For 9 point defects in crystals that contain selenium, the following table gives the outward shift of the neighbours, maximum shift of a host atom and gap between filled and empty levels. All values were calculated with r2SCAN+D3(BJ), using VASP.

```
crystal     crystal structure                                       defect  mean outward shift of neighbours (Å)  max. shift of a host atom (Å)  gap between filled and empty levels (eV)
GeSnSe3S                 P3m1          Sn-on-Ge antisite, cell of 24 atoms                                  0.09                            0.1                                      0.43
Sb8Se5S7                   Pm   Se vacancy (site 3 of 5), cell of 39 atoms                                 −0.22                            0.8                                      1.12
Hf2SeS3                  P3m1           S-on-Se antisite, cell of 24 atoms                                 −0.02                            0.0                                      1.12
WMoSe4                  P-3m1   Se vacancy (site 2 of 4), cell of 35 atoms                                 −0.09                            0.1                                      0.79
As2Se3                   C2/m   Se vacancy (site 1 of 3), cell of 29 atoms                                 −0.16                            0.6                                      0.92
Hf3Se5S                  P3m1           Se-on-S antisite, cell of 36 atoms                                  0.03                            0.0                                      0.75
WSeS                       Pm    S vacancy (site 2 of 4), cell of 23 atoms                                 −0.05                            0.1                                      0.72
W3MoSe5S3                P3m1   Se vacancy (site 5 of 5), cell of 35 atoms                                 −0.09                            0.1                                      0.45
TiSn2Se2S4               P3m1  Se vacancy (next to 3 Ti), cell of 35 atoms                                  0.26                            0.3                                      0.00
```

On the whole, the gap between filled and empty levels is smaller where the outward shift of the neighbours is larger, though the tendency is not without exceptions. An exception is the S-on-Se antisite in Hf2SeS3: its outward shift of the neighbours is larger than that of the Se vacancy in WMoSe4 (−0.02 Å against −0.09 Å), yet its gap between filled and empty levels is larger (1.12 eV against 0.79 eV). Another counter-example is provided by the Se-on-S antisite in Hf3Se5S and the Se vacancy in W3MoSe5S3. Of the two, the Se-on-S antisite in Hf3Se5S has the larger outward shift of the neighbours (0.03 Å against −0.09 Å), but its gap between filled and empty levels (0.75 eV) is larger than that of the Se vacancy in W3MoSe5S3 (0.45 eV).